The degree of spin polarisation near the Fermi level, density of states near the Fermi level and net spin moment per atom of 16 crystals that contain ruthenium were calculated with PBE, using Quantum ESPRESSO, and are collected in the table. The crystal structures had previously been relaxed with PBEsol. The mean atomic mass needs no calculation beyond the formula itself.

```
crystal,degree of spin polarisation (%),DOS within 0.2 eV of the Fermi level (states/eV per atom),mean atomic mass (u),net moment per atom (μB)
HfRuPb2O6 (Fm-3m),92.8,0.28,79,0.20
Sr2RuBiO6 (P4/mmm),65.8,0.32,58,0.20
La2AlRuO6 (Fm-3m),63.0,0.35,50,0.09
SrRu2PbO6 (Imm2),39.0,0.41,59,0.37
AlRuBi2O6 (R-3),91.7,0.43,64,0.10
Ta4CoRuMo2 (R-3m),45.2,0.48,134,0.14
Sr2RuSnO6 (I4/m),99.9,0.49,49,0.20
SrRuO3 (cubic perovskite),1.3,0.50,47,0.33
CoNiRu2 (P-6m2),8.2,1.03,80,0.21
Co2RhRu (P3m1),10.6,1.04,80,0.79
CoRu2Mo (P-6m2),0.4,1.08,89,0.37
MnCoRu2 (P3m1),7.4,1.18,79,0.13
Cu3Ru5 (Im-3m),48.9,1.40,87,0.39
Co3Ni3Ru2 (P-4m2),8.5,1.51,69,0.90
CoRu (Cmmm),17.1,1.54,80,1.17
CoRu (CsCl type),49.1,1.72,80,0.84
```

The net spin moment per atom and the density of states near the Fermi level tend to rise together. Compare SrRu2PbO6 with MnCoRu2: the net spin moment per atom is 0.37 μB and 0.13 μB respectively, so SrRu2PbO6 has the larger net spin moment per atom, yet its density of states near the Fermi level is lower (0.41 states/eV per atom against 1.18 states/eV per atom). The mean net spin moment per atom is 0.21 μB over the 7 crystals that contain oxygen and 0.55 μB over the remainder. The extremes of net spin moment per atom are CoRu (Cmmm) with 1.17 μB and La2AlRuO6 with 0.09 μB.